### Calculated density, formation energy and volume per atom of crystals that contain gold

The table below lists the density, formation energy and volume per atom of 15 crystals that contain gold, all calculated with PBEsol in Quantum ESPRESSO.

| crystal | structure | density (g/cm³) | formation energy (eV/atom) | volume per atom (Å³) |
|---|---|---|---|---|
| CrAuO2 | C2/m | 10.1 | -1.30 | 11.6 |
| RbK2AuO | P4/mmm | 4.3 | -0.67 | 29.4 |
| Ca3Au | Pnma | 4.2 | -0.46 | 31.5 |
| Ti4Au3Ir | P4/mmm | 12.5 | -0.46 | 16.1 |
| MgAu | NiAs type | 9.0 | -0.43 | 20.5 |
| KAuO | P6_3/mmc | 7.2 | -0.35 | 19.3 |
| InAuSn | half-Heusler | 10.0 | -0.21 | 23.8 |
| Cu9Au2Pt | P-3m1 | 12.8 | -0.09 | 12.6 |
| AlInAuAs3 | Cm | 6.3 | -0.04 | 24.9 |
| InAg2Au | P-6m2 | 12.1 | 0.01 | 18.1 |
| NiAuPdGe | P3m1 | 12.3 | 0.02 | 14.6 |
| InAu3S2 | Pmma | 8.0 | 0.02 | 26.5 |
| AgAu3O2 | R-3m | 11.7 | 0.04 | 17.3 |
| ZnCo3Au3Pd | P4mm | 14.1 | 0.09 | 13.9 |
| TlAuGe | P6_3mc | 12.0 | 0.11 | 21.9 |

For volume per atom, Ca3Au sits at the upper end of the table with 31.5 Å³ and CrAuO2 at the lower end with 11.6 Å³. A larger volume per atom tends to go with a lower density in this table. One pair that breaks the pattern is Ti4Au3Ir and CrAuO2. Although Ti4Au3Ir has a larger volume per atom (16.1 Å³, compared with 11.6 Å³ for CrAuO2), its density is higher (12.5 g/cm³, compared with 10.1 g/cm³). One might expect the roomier crystal to be the lighter, but Ti4Au3Ir is denser than CrAuO2. Its atoms weigh 121.8 u on average, against 70.2 u, and since density is mass per volume, that difference decides the matter. InAuSn and KAuO break the pattern too: InAuSn has the larger volume per atom (23.8 Å³ against 19.3 Å³), yet its density, at 10.0 g/cm³, is higher than that of KAuO (7.2 g/cm³). The mean atomic mass explains why InAuSn beats KAuO on density despite its larger volume per atom. At 143.5 u against 84.0 u, the heavier atoms more than make up for the room they occupy.